For 13 crystals of space group R-3, formation energy, effective electron mass and minimum direct gap were calculated with r2SCAN using VASP. The results are given below.

```
crystal      formation energy (eV/atom)  electron mass (mₑ)  minimum direct gap (eV)
LaPb2BiO6                         -1.79                 0.6                     2.14
ZnGeO3                            -1.79                 0.3                     3.28
TiZnCl6                           -1.55                 1.6                     2.26
AgPO3                             -1.53                 0.4                     1.62
In6WO12                           -1.96                 0.3                     2.73
CaHgC2O6                          -1.75                 0.9                     3.33
ScInB2S6                          -0.93                 0.8                     2.00
LiAlC2O6                          -2.14                 1.1                     6.01
RbSn2Sb3O12                       -1.54                 0.4                     2.46
La2AlGaO6                         -3.35                 1.2                     4.85
TaPb2BiO6                         -1.93                 0.7                     2.30
Cu2WSnO6                          -1.54                 0.9                     0.83
AlInSe3                           -0.78                 0.1                     0.87
```

On the whole, formation energy decreases as minimum direct gap increases. Entries with a larger minimum direct gap mostly show a lower formation energy. Compare CaHgC2O6 (minimum direct gap 3.33 eV, formation energy -1.75 eV/atom) with TaPb2BiO6 (minimum direct gap 2.30 eV, formation energy -1.93 eV/atom). Here the crystal with the larger minimum direct gap has the higher formation energy. RbSn2Sb3O12 and LaPb2BiO6 also run counter to the tendency. Of the two, RbSn2Sb3O12 has the larger minimum direct gap (2.46 eV versus 2.14 eV), while its formation energy is higher (-1.54 eV/atom versus -1.79 eV/atom). The largest value of minimum direct gap is found for LiAlC2O6, the smallest for Cu2WSnO6. The two values are 6.01 eV and 0.83 eV.